For 10 crystals of space group R-3m that contain sulfur, the Young's modulus, refractive index and birefringence were computed with PBEsol in VASP, and the results appear in the table.

```
crystal	Young's modulus (GPa)	long-wavelength refractive index	birefringence, extraordinary less ordinary index
NaInS2	77.49	2.5	-0.3606
KLuS2	79.53	2.3	-0.3149
NaYS2	78.39	2.3	-0.3119
KYS2	74.29	2.2	-0.2977
RbLaS2	58.26	2.2	-0.2731
LiYS2	81.25	2.5	-0.2195
LuAgS2	48.14	2.9	-0.1722
Cs2CdS2O6	48.45	1.8	-0.1123
Li4SeS	71.13	2.1	-0.0041
K4SeS	23.96	1.8	-0.0011
```

At one end of the range was LiYS2, with a Young's modulus of 81.25 GPa. At the other was K4SeS, with 23.96 GPa. Where the Young's modulus was higher, the birefringence was usually lower. A counterexample came from LiYS2 and NaInS2: with 81.25 GPa the Young's modulus of LiYS2 was higher than the 77.49 GPa of NaInS2, but its birefringence of -0.2195 was higher than -0.3606. Li4SeS and LuAgS2 likewise went against the trend. With 71.13 GPa, Li4SeS had a higher Young's modulus than LuAgS2 with 48.14 GPa, while the birefringence of Li4SeS, -0.0041, was higher than that of LuAgS2, -0.1722.